For 8 crystals that contain tin, the mean nearest-neighbour distance and formation energy were obtained from r2SCAN+D3(BJ)+SOC calculations in the unnamed code and are collected in the following table. The mean atomic mass is included for reference and is derived from the chemical formula rather than from the calculations.

| crystal | mean atomic mass (u) | mean nearest-neighbour distance (Å) | formation energy (eV/atom) |
|---|---|---|---|
| Sn3N4 (Fd-3m) | 58.9 | 2.11 | 0.0089 |
| Sn3N4 (I-43d) | 58.9 | 2.05 | 0.1710 |
| Sn3N4 (P6_3/m) | 58.9 | 2.03 | 0.1671 |
| CdCu2SnS4 (I-42m) | 60.8 | 2.34 | -0.5760 |
| CdCu2SnSeS3 (Cm) | 66.7 | 2.35 | -0.5359 |
| CdCu2SnSe2S2 (Fmm2) | 72.5 | 2.37 | -0.4956 |
| CdCu2SnSe3S (Cm) | 78.4 | 2.38 | -0.4613 |
| CdCu2SnSe4 (I-42m) | 84.3 | 2.46 | -0.4255 |

On the whole, crystals with a larger mean nearest-neighbour distance are found to have a higher mean atomic mass. The smallest mean nearest-neighbour distance is obtained for Sn3N4 (P6_3/m), with 2.03 Å, and the largest for CdCu2SnSe4, with 2.46 Å.

It should be kept in mind that such calculations give no indication of whether every one of these crystals can be synthesized. Some are known only on paper.